The table lists outward shift of the neighbours and maximum gap near the Fermi level for 9 point defects in crystals that contain gallium, calculated with PBEsol in the unnamed code.

| crystal | crystal structure | defect | mean outward shift of neighbours (Å) | max. gap near the Fermi level (eV) |
|---|---|---|---|---|
| Y6ScGaN8 | C2/m | Sc-on-Y antisite (site 1 of 3), cell of 32 atoms | −0.081 | 0.30 |
| AlGa2InAs4 | P-4m2 | In vacancy, cell of 63 atoms | −0.402 | 0.38 |
| GaInS2 | Pmn2_1 | S vacancy (next to 1 Ga and 2 In), cell of 31 atoms | −0.335 | 0.68 |
| Ga2Se2S | Imm2 | Ga vacancy, cell of 44 atoms | −0.275 | 0.91 |
| TaGa2SbO8 | Cmmm | O vacancy (next to 2 Ga and 1 Ta), cell of 23 atoms | 0.307 | 1.39 |
| ScAl2GaN4 | Pm | N vacancy (next to 1 Al, 2 Ga and 1 Sc), cell of 31 atoms | −0.075 | 1.45 |
| ZnAl3GaCdO8 | R3m | Al vacancy, cell of 27 atoms | 0.183 | 2.40 |
| Al3GaO6 | Cm | Ga-on-Al antisite (site 3 of 3), cell of 30 atoms | 0.060 | 3.65 |
| AlGaO3 | R32 | Al-on-Ga antisite, cell of 40 atoms | −0.052 | 4.12 |

A larger maximum gap near the Fermi level generally goes with a larger outward shift of the neighbours here, though not in every case. Not every pair fits. Although the maximum gap near the Fermi level of the Al-on-Ga antisite in AlGaO3 is larger than that of the O vacancy in TaGa2SbO8 (4.12 eV, 1.39 eV), its outward shift of the neighbours, −0.052 Å, is smaller than the 0.307 Å of the O vacancy in TaGa2SbO8. Mean outward shift of the neighbours: 0.124 Å for the 4 crystals that contain oxygen, −0.234 Å for the remaining ones.